Volume per atom and formation energy of crystals of space group Pmmm from calculation

The following table reports calculated volume per atom and formation energy for 9 crystals of space group Pmmm, obtained with PBEsol in VASP. The mean atomic mass listed in the table is not a calculated quantity but follows directly from the chemical formula.

<table>
<tr><th>crystal</th><th>mean atomic mass (u)</th><th>volume per atom (Å³)</th><th>formation energy (eV/atom)</th></tr>
<tr><td>Ta2NbCr3C6</td><td>56.9</td><td>10.0</td><td>-0.19</td></tr>
<tr><td>Hf3TiO8</td><td>59.3</td><td>10.2</td><td>-3.42</td></tr>
<tr><td>Hf3WO8</td><td>70.6</td><td>10.4</td><td>-3.06</td></tr>
<tr><td>CdSnB4</td><td>45.7</td><td>11.4</td><td>0.53</td></tr>
<tr><td>ZrHfTi2O8</td><td>41.1</td><td>11.4</td><td>-3.32</td></tr>
<tr><td>BaSrTiSnO6</td><td>48.8</td><td>13.0</td><td>-2.77</td></tr>
<tr><td>ZrTi3Si4</td><td>43.4</td><td>15.0</td><td>-0.60</td></tr>
<tr><td>HfNbSi2</td><td>81.9</td><td>16.2</td><td>-0.47</td></tr>
<tr><td>Zr2HfNbSi4</td><td>70.8</td><td>16.9</td><td>-0.55</td></tr>
</table>

The highest formation energy in the table belongs to CdSnB4 (0.53 eV/atom) and the lowest formation energy to Hf3TiO8 (-3.42 eV/atom). Within this set, the formation energy and the volume per atom show no clear relation to each other.